### Mean nearest-neighbour distance, minimum direct gap, electron affinity and ionisation energy across films with (001) faces

This entry covers 10 films with (001) faces. Their mean nearest-neighbour distance, minimum direct gap, electron affinity and ionisation energy come from PBE calculations run in Quantum ESPRESSO.

| crystal | crystal structure | film | mean nearest-neighbour distance (Å) | minimum direct gap (eV) | electron affinity (eV) | ionisation energy (eV) |
|---|---|---|---|---|---|---|
| Si2SeO3(001) | – | 7 Å, Se at the surface | 1.70 | 2.428 | 4.05 | 6.44 |
| TiO2(001) | I4_1/amd | 7.3 Å | 1.94 | 1.885 | 4.69 | 6.26 |
| TaNO(001) | C2/m | 12.9 Å | 1.95 | 1.852 | 4.35 | 6.04 |
| ZrO2(001) | I4_1/amd | 13.5 Å | 2.08 | 3.232 | 2.81 | 5.92 |
| ZrSO(001) | P2_13 | 5.7 Å | 2.12 | 2.491 | 3.21 | 5.54 |
| TlBr(001) | rock salt | 10.2 Å | 3.31 | 2.608 | 2.89 | 5.49 |
| LaAsO3(001) | P2_1/m | 18.2 Å | 1.95 | 2.727 | 2.36 | 5.02 |
| OsS2(001) | Pa-3 | 8.5 Å | 2.26 | 0.468 | 4.38 | 4.85 |
| PbTe(001) | rock salt | 6.6 Å | 3.03 | 1.260 | 3.34 | 4.58 |
| Mg2ZnO3(001) | Immm | 18.1 Å | 2.09 | 1.495 | 2.92 | 4.41 |

In general, where the ionisation energy is higher, the mean nearest-neighbour distance is smaller, with some exceptions. TlBr(001) and Mg2ZnO3(001) go against this: TlBr(001) has an ionisation energy of 5.49 eV and Mg2ZnO3(001) one of 4.41 eV, but the mean nearest-neighbour distance is 3.31 Å for TlBr(001) and 2.09 Å for Mg2ZnO3(001), so that of TlBr(001) is larger. With an ionisation energy of 5.54 eV, ZrSO(001) is very close to TlBr(001) at 5.49 eV. In mean nearest-neighbour distance, however, the two are well apart, at 2.12 Å and 3.31 Å. The mean nearest-neighbour distance ranges from 1.70 Å for Si2SeO3(001) up to 3.31 Å for TlBr(001).